Computed mean nearest-neighbour distance and surface energy for a set of films with (001) faces that contain phosphorus

The following table gives the mean nearest-neighbour distance and surface energy of 11 films with (001) faces that contain phosphorus, as calculated in the unnamed plane-wave code with r2SCAN.

| crystal | crystal structure | film | mean nearest-neighbour distance (Å) | surface energy (J/m²) |
|---|---|---|---|---|
| Ba2CuP2O8(001) | C2/m | 13.2 Å | 1.73 | 0.4 |
| Ca2PN3(001) | Cmce | 16.8 Å | 1.89 | 1.3 |
| CoP2(001) | P2_1/c | 10.2 Å | 2.16 | 1.4 |
| CuPSe(001) | Pnma | 5.4 Å | 2.18 | 1.0 |
| RuP3(001) | P-1 | 18.1 Å | 2.22 | 1.9 |
| RuP4(001) | P-1 | 4.7 Å | 2.23 | 1.5 |
| AlSiP3(001) | Pnma | 6.1 Å | 2.27 | 0.5 |
| YP5(001) | P2_1/m | 10.3 Å | 2.29 | 1.6 |
| MgCu4P2(001) | P4_2/mnm | 5.6 Å | 2.29 | 1.0 |
| NbPS(001) | Immm | 18.0 Å | 2.47 | 1.3 |
| YP(001) | rock salt | 8.4 Å | 2.80 | 0.8 |

The highest surface energy in the table belongs to RuP3(001) (1.9 J/m²), and the lowest belongs to Ba2CuP2O8(001) (0.4 J/m²). The surface energy does not follow the mean nearest-neighbour distance in any clear way across this set. Taking the 3 crystals that contain copper as one group, their mean surface energy is 0.8 J/m². The remaining crystals have a mean of 1.3 J/m².